# Lattice parameter a, minimum direct gap, maximum zone-centre phonon frequency without LO shift and density of crystals of space group P-43m that contain selenium

The table lists lattice parameter a, minimum direct gap, maximum zone-centre phonon frequency without LO shift and density for 6 crystals of space group P-43m that contain selenium, calculated with PBEsol+D3 in SIESTA.

| crystal | a (Å) | minimum direct gap (eV) | max. phonon at Γ, no LO shift (cm⁻¹) | density (g/cm³) |
|---|---|---|---|---|
| Mg4TeSe3 | 6.04 | 2.2 | 333.3 | 3.47 |
| Na3CaLuSe4 | 6.36 | 2.8 | 274.9 | 3.87 |
| BaNa3LuSe4 | 6.57 | 2.7 | 232.4 | 4.09 |
| Na3LuCdSe4 | 6.26 | 1.3 | 272.4 | 4.55 |
| Zn4TeSe3 | 5.74 | 1.2 | 232.6 | 5.51 |
| Cd4TeSe3 | 6.14 | 0.6 | 198.6 | 5.84 |

- The highest density in the table belongs to Cd4TeSe3, at 5.84 g/cm³. At the other end is Mg4TeSe3, with 3.47 g/cm³.
- The density and the maximum zone-centre phonon frequency without LO shift tend to move in opposite directions: a higher density usually comes with a lower maximum zone-centre phonon frequency without LO shift.
- The tendency does not hold for Na3LuCdSe4 and BaNa3LuSe4. The density of Na3LuCdSe4 is higher, at 4.55 g/cm³ against 4.09 g/cm³, but its maximum zone-centre phonon frequency without LO shift is higher: 272.4 cm⁻¹ against 232.4 cm⁻¹.